For 8 crystals of space group Cm that contain oxygen we tabulate the maximum atomic spin moments. These are computed results, obtained with r2SCAN using VASP. The geometries used here come from an earlier relaxation with PBE+U. The mean atomic mass is simply read off from the formula of each crystal, not obtained from the calculations.

| crystal | max. spin moment of an atom (μB) | mean atomic mass (u) |
|---|---|---|
| Cr2Cu3Ag8O10 | 3.3 | 57.3 |
| YCo3PbO7 | 2.9 | 48.7 |
| Na4Co3O6 | 2.7 | 28.1 |
| Co5RuO8 | 2.6 | 37.4 |
| CsV4O8 | 1.7 | 35.7 |
| Na6Ni5Ag2O10 | 1.6 | 35.1 |
| NaV5MoO15 | 0.9 | 27.9 |
| K3Ti7CoO17 | 0.0 | 28.0 |

Of the crystals listed, Cr2Cu3Ag8O10 has the largest maximum atomic spin moment (3.3 μB) and K3Ti7CoO17 the smallest (0.0 μB). The mean atomic mass and the maximum atomic spin moment tend to rise together: a higher mean atomic mass mostly goes with a larger maximum atomic spin moment. One case running against this is CsV4O8, whose mean atomic mass (35.7 u) exceeds that of Na4Co3O6 (28.1 u) while its maximum atomic spin moment (1.7 μB) is smaller than that of Na4Co3O6 (2.7 μB). The crystals Na4Co3O6 and NaV5MoO15 have nearly the same mean atomic mass (28.1 u and 27.9 u) but clearly different maximum atomic spin moments (2.7 μB and 0.9 μB).